For 6 films with (100) faces that contain tin, the surface energy, mean nearest-neighbour distance and work function were calculated at the PBE level in GPAW. The results are tabulated below.

| crystal | crystal structure | film | surface energy (J/m²) | mean nearest-neighbour distance (Å) | work function (eV) |
|---|---|---|---|---|---|
| GaSn(100) | I-4m2 | 11.1 Å | 0.295 | 2.86 | 4.09 |
| Sn(100) | Imma | 5.8 Å | 0.305 | 3.03 | 3.97 |
| GeSn(100) | Fmmm | 5.5 Å | 0.383 | 2.68 | 4.01 |
| Cu2AgAuSn2(100) | I4mm | 4.2 Å | 0.692 | 2.61 | 4.23 |
| MnGeSn(100) | P4/nmm | 4.3 Å | 0.734 | 2.65 | 4.24 |
| Cu3Sn(100) | Pmmn | 4.3 Å | 0.850 | 2.63 | 4.43 |

Crystals with a larger work function generally had a higher surface energy as well. Against the tendency, GaSn(100) shows a larger work function than Sn(100) (4.09 eV vs. 3.97 eV), while its surface energy is lower (0.295 J/m² vs. 0.305 J/m²). The work function ranged from 3.97 eV for Sn(100) to 4.43 eV for Cu3Sn(100).